Listed below are 6 crystals that contain selenium with their volume per atom, maximum zone-centre phonon frequency without LO shift and band gap, as calculated with vdW-DF-cx in VASP. The mean atomic mass came from the formula alone and needed no calculation.

| crystal | volume per atom (Å³) | max. phonon at Γ, no LO shift (cm⁻¹) | band gap (eV) | mean atomic mass (u) |
|---|---|---|---|---|
| SiSe2 (CdI2 type) | 21.3 | 461 | 0.329 | 62.0 |
| WSe2 (P6_3/mmc) | 20.2 | 304 | 0.917 | 113.9 |
| MgSe (wurtzite) | 26.4 | 290 | 2.620 | 51.6 |
| GaInSe2 (P4/mmm) | 22.8 | 155 | 0.000 | 85.6 |
| HgSe (zinc blende) | 29.4 | 124 | 0.000 | 139.8 |
| InSe (rock salt) | 24.9 | 102 | 0.000 | 96.9 |

Of the crystals listed, HgSe had the largest volume per atom, 29.4 Å³, and WSe2 had the smallest volume per atom, 20.2 Å³. Crystals with a higher maximum zone-centre phonon frequency without LO shift tended to have a smaller volume per atom. An exception was SiSe2: its maximum zone-centre phonon frequency without LO shift of 461 cm⁻¹ was higher than the 304 cm⁻¹ of WSe2, yet its volume per atom, 21.3 Å³, was larger than that of WSe2, 20.2 Å³.